### Surface energy, electron affinity and minimum direct gap for a set of films that contain sulfur

This table collects surface energy, electron affinity and minimum direct gap for 9 films that contain sulfur, each calculated with PBEsol in the unnamed code.

\begin{tabular}{lrrrrr}
\hline
crystal & crystal structure & film & surface energy (J/m²) & electron affinity (eV) & minimum direct gap (eV) \\
\hline
Mg2InCuS4(100) & I-42m & 11.2 Å & 1.1 & 3.853 & 1.38 \\
TiCdCu2S4(100) & I-42m & 5.4 Å & 0.7 & 4.688 & 1.51 \\
Pb3TeSeS(11-20) & P3m1 & 6.5 Å & 0.5 & 4.046 & 0.80 \\
MgZn2CdS4(11-20) & P3m1 & 7.8 Å & 0.5 & 3.716 & 2.44 \\
Cd3Hg2SeS4(100) & I-4m2 & 8.3 Å & 0.3 & 4.618 & 0.97 \\
ZnHgSeS(11-20) & R3m & 16.3 Å & 0.3 & 4.845 & 0.76 \\
Ag3AsS4(100) & Pmn2\_1 & 7.7 Å & 0.3 & 4.406 & 1.38 \\
Ag2GeTeS2(100) & Imm2 & 8.3 Å & 0.3 & 4.602 & 0.77 \\
Zn2CdHg3Se3S3(10-10) & P31m & 18.5 Å & 0.3 & 4.886 & 0.68 \\
\hline
\end{tabular}

Crystals with a larger minimum direct gap mostly have a smaller electron affinity. TiCdCu2S4(100) and Pb3TeSeS(11-20) go against this: TiCdCu2S4(100) has the larger minimum direct gap of the two (1.51 eV against 0.80 eV), yet its electron affinity is larger, 4.688 eV against 4.046 eV.